Each of the 13 crystals of space group Pmmm below was calculated with PET-OMat-S in UPET 0.3.1, and the table gives the resulting longitudinal speed of sound, shear modulus and bulk modulus. Not all of these crystals are necessarily possible to make. The calculations do not settle that, and some exist only on paper.

| crystal | longitudinal speed of sound (km/s) | shear modulus (GPa) | bulk modulus (GPa) |
|---|---|---|---|
| Ti2GaRh | 5.1 | 37 | 142.5 |
| MnNi2Pt | 4.7 | 75 | 163.3 |
| ZnNi2Re | 4.9 | 73 | 196.6 |
| Fe2CoPt | 4.7 | 55 | 184.8 |
| Hf2TiRuN4 | 6.1 | 111 | 251.4 |
| TaNbMo2 | 5.1 | 59 | 216.2 |
| Cs2SnPbI3Cl3 | 2.6 | 8 | 17.7 |
| CsPbI2Cl | 2.1 | 4 | 14.5 |
| AlFePtRh | 5.0 | 72 | 183.1 |
| LiLaPbP2 | 3.6 | 18 | 56.9 |
| NiAg2Pd | 4.2 | 38 | 127.3 |
| MgSnS2 | 5.1 | 30 | 61.5 |
| Ti4Al7Rh | 6.9 | 64 | 115.3 |

The shear modulus is highest for Hf2TiRuN4 (111 GPa) and lowest for CsPbI2Cl (4 GPa). Sorting by bulk modulus roughly sorts by shear modulus as well, in the same direction. TaNbMo2 and MnNi2Pt go the other way. Although the bulk modulus of TaNbMo2 is higher (216.2 GPa versus 163.3 GPa), its shear modulus of 59 GPa is lower than the 75 GPa found for MnNi2Pt. The tendency also breaks for Ti2GaRh and Ti4Al7Rh. The bulk modulus is higher for Ti2GaRh (142.5 GPa) than for Ti4Al7Rh (115.3 GPa), yet the shear modulus is lower for Ti2GaRh (37 GPa) than for Ti4Al7Rh (64 GPa). The 3 crystals that contain lead have a mean shear modulus of 10 GPa, the others one of 61 GPa.